### Crystals of space group P4/mmm that contain nickel: density and mean nearest-neighbour distance

Table 1 lists the density and mean nearest-neighbour distance of 11 crystals of space group P4/mmm that contain nickel, calculated at the PET-OMat-S level with UPET 0.3.1. The column of mean atomic masses follows from the composition alone and required no calculation.

| crystal | density (g/cm³) | mean nearest-neighbour distance (Å) | mean atomic mass (u) |
|---|---|---|---|
| In2CoNi | 9.3 | 2.7149 | 87 |
| NiAu | 14.9 | 2.6630 | 128 |
| CoNi2PtMo4 | 11.5 | 2.6423 | 94 |
| MnNi2Sb | 8.5 | 2.6074 | 74 |
| CoNiMo2 | 9.7 | 2.5550 | 77 |
| Al3Ni2Pt | 8.4 | 2.5329 | 66 |
| Al2Ni9Pd | 8.3 | 2.5093 | 57 |
| Fe3Ni2 | 8.4 | 2.4863 | 57 |
| AlCoNi6 | 8.2 | 2.4786 | 55 |
| Fe4Co3Ni | 8.3 | 2.4570 | 57 |
| MgCoNi2C | 6.5 | 2.0456 | 43 |

Across the table, density and mean atomic mass broadly rise together. For CoNiMo2 and In2CoNi, the trend does not hold: the density is 9.7 g/cm³ for CoNiMo2 and 9.3 g/cm³ for In2CoNi, whereas the mean atomic mass is 77 u and 87 u, respectively, so the mean atomic mass of CoNiMo2 is lower. The lower density of In2CoNi compared with CoNiMo2, despite its heavier atoms, follows from its volume per atom of 15.476 Å³ against 13.260 Å³. As density equals mean atomic mass divided by volume per atom, the larger volume accounts for the difference.